The table below lists elastic constant C12, volume per atom and Young's modulus for 17 crystals that contain copper, all calculated with PBEsol in VASP.

```
crystal,structure,C12 (GPa),volume per atom (Å³),Young's modulus (GPa)
HfCu2HgS4,I-42m,72.44,20.6,44
LaCu5,P6/mmm,83.45,15.2,95
Ga2CuAgO4,P-6m2,88.66,11.4,146
Li4CuAuSb2,R3m,41.87,16.2,74
ScAlCu2O4,P-3m1,79.25,11.3,152
CuRu5,P-6m2,191.80,13.1,390
TaAlCuPt,F-43m,195.87,14.8,104
Ga3CuP2Te2,P-4m2,29.86,23.3,91
Cu2AgN,P4/mmm,64.64,15.1,95
ScInCu2O4,R-3m,75.17,13.1,114
Cu3Ag3Sn2,P-6m2,92.05,16.1,95
Al2CuSe4,spinel,63.98,20.2,69
Cu2BrCl,P3m1,49.19,20.2,32
TiAl2Cu,P4/mmm,78.88,14.3,199
NbAlCoCu,P4mm,144.19,13.0,221
Al3Cu,R-3m,62.69,14.8,103
CuSeCN,P6_3mc,32.00,19.2,40
```

The elastic constant C12 ranges from 29.86 GPa for Ga3CuP2Te2 to 195.87 GPa for TaAlCuPt. In most cases, a crystal whose Young's modulus is higher also has a higher elastic constant C12. Against the trend, ScInCu2O4 combines a higher Young's modulus than Cu3Ag3Sn2 (114 GPa versus 95 GPa) with a lower elastic constant C12 (75.17 GPa versus 92.05 GPa). Not all of these crystals need exist outside of calculations, since calculations of this kind do not show whether they can be made.